### Crystals of space group C222_1 compared by volume per atom, bulk modulus and Young's modulus

The table lists volume per atom, bulk modulus and Young's modulus for 8 crystals of space group C222_1, all calculated at the MACE-MPA-0 level with MACE 0.3.16.

| crystal | volume per atom (Å³) | bulk modulus (GPa) | Young's modulus (GPa) |
|---|---|---|---|
| GaIn2Sb3 | 33.8 | 43 | 53 |
| Ga2InSb3 | 31.8 | 46 | 59 |
| SiO2 | 15.8 | 24 | 64 |
| Si2Ge3Pb | 24.6 | 53 | 62 |
| SiCO4 | 10.6 | 54 | 134 |
| NaLiAl2Se4 | 26.0 | 28 | 22 |
| SnSiO4 | 17.9 | 19 | 44 |
| Li2AlGaO4 | 11.3 | 89 | 123 |

In general, the Young's modulus falls as the volume per atom rises, with a few departures. GaIn2Sb3 and NaLiAl2Se4 go against this: GaIn2Sb3 has the larger volume per atom (33.8 Å³ against 26.0 Å³), yet its Young's modulus is higher, 53 GPa against 22 GPa.

Likewise for Ga2InSb3 against SnSiO4: the volume per atom of Ga2InSb3 is larger, 31.8 Å³ against 17.9 Å³, yet its Young's modulus is higher, 59 GPa against 44 GPa. Mean volume per atom: 13.9 Å³ for the 4 crystals that contain oxygen, 29.1 Å³ for all others.